Survey of minimum direct gaps across crystals of four elements

The minimum direct gaps tabulated here were calculated for 11 crystals of four elements. The calculations used HSE06 and were run in VASP. Note on method: the structures were relaxed with PBE ahead of, and independently of, the calculations reported here. The mean atomic mass listed here requires no calculation beyond averaging the atomic masses in the formula.

\begin{tabular}{lrr}
\hline
crystal & minimum direct gap (eV) & mean atomic mass (u) \\
\hline
Bi4PClO4 (C2/m) & 1.031 & 96.6 \\
Li2NbBiO6 (Amm2) & 1.843 & 41.2 \\
Y3Sc2BN6 (P3m1) & 1.907 & 37.6 \\
RbLiSO (P3m1) & 2.046 & 35.1 \\
MgV2SnO8 (Amm2) & 2.173 & 31.1 \\
Sr2ScS3F (I4mm) & 2.965 & 47.9 \\
YGaIn2O6 (P-6m2) & 3.008 & 48.4 \\
Li3VTe4O12 (P1) & 3.045 & 38.7 \\
ScAlBi2O6 (Imm2) & 3.156 & 58.6 \\
MgTa2SnO8 (Amm2) & 3.811 & 52.7 \\
KLaTi2O6 (Amm2) & 3.987 & 37.0 \\
\hline
\end{tabular}

In this table the mean atomic mass and the minimum direct gap vary without any obvious connection to one another. A near match in mean atomic mass, 37.6 u for Y3Sc2BN6 and 37.0 u for KLaTi2O6, does not carry over to the minimum direct gap, which is 1.907 eV and 3.987 eV respectively. The 3 crystals that contain bismuth have a mean minimum direct gap of 2.010 eV, against 2.868 eV for the rest. The minimum direct gap ranges from 1.031 eV for Bi4PClO4 up to 3.987 eV for KLaTi2O6. Calculations of this sort leave open whether each of these crystals can be made. Some have so far existed only on paper.